**Values of density and mean nearest-neighbour distance in crystals that contain rubidium**

This table covers 10 crystals that contain rubidium. Their density and mean nearest-neighbour distance were obtained from calculations with PET-OMat-S in UPET. The mean atomic mass is given by the composition alone and requires no calculation of the crystal.

| crystal | density (g/cm³) | mean atomic mass (u) | mean nearest-neighbour distance (Å) |
|---|---|---|---|
| Rb2Pt3Se4 (Fmmm) | 6.74 | 119.12 | 2.79 |
| Rb2SnI6 (Fm-3m) | 4.14 | 116.78 | 3.19 |
| RbMnTe2 (I-4m2) | 4.65 | 98.90 | 2.93 |
| Rb2TeBr6 (Fm-3m) | 3.75 | 86.44 | 3.00 |
| RbPbCl3 (cubic perovskite) | 3.56 | 79.80 | 3.09 |
| Rb2PdC2 (P-3m1) | 3.66 | 60.28 | 2.19 |
| RbNiCl3 (P6_3/mmc) | 3.24 | 50.10 | 2.63 |
| Rb2SnF6 (P-3m1) | 4.08 | 44.85 | 2.23 |
| RbTi2PC (P4mm) | 3.14 | 44.84 | 2.38 |
| Rb2KFeF6 (Fm-3m) | 3.43 | 37.99 | 2.27 |

On the whole, the mean nearest-neighbour distance increases with the mean atomic mass, though the trend admits exceptions. One departure from the trend concerns Rb2Pt3Se4 and RbPbCl3. The mean atomic mass is 119.12 u for Rb2Pt3Se4 and 79.80 u for RbPbCl3, while the mean nearest-neighbour distance is 2.79 Å and 3.09 Å respectively, so the mean nearest-neighbour distance of Rb2Pt3Se4 is smaller. Of all entries, the largest mean nearest-neighbour distance belongs to Rb2SnI6 (3.19 Å) and the smallest mean nearest-neighbour distance to Rb2PdC2 (2.19 Å).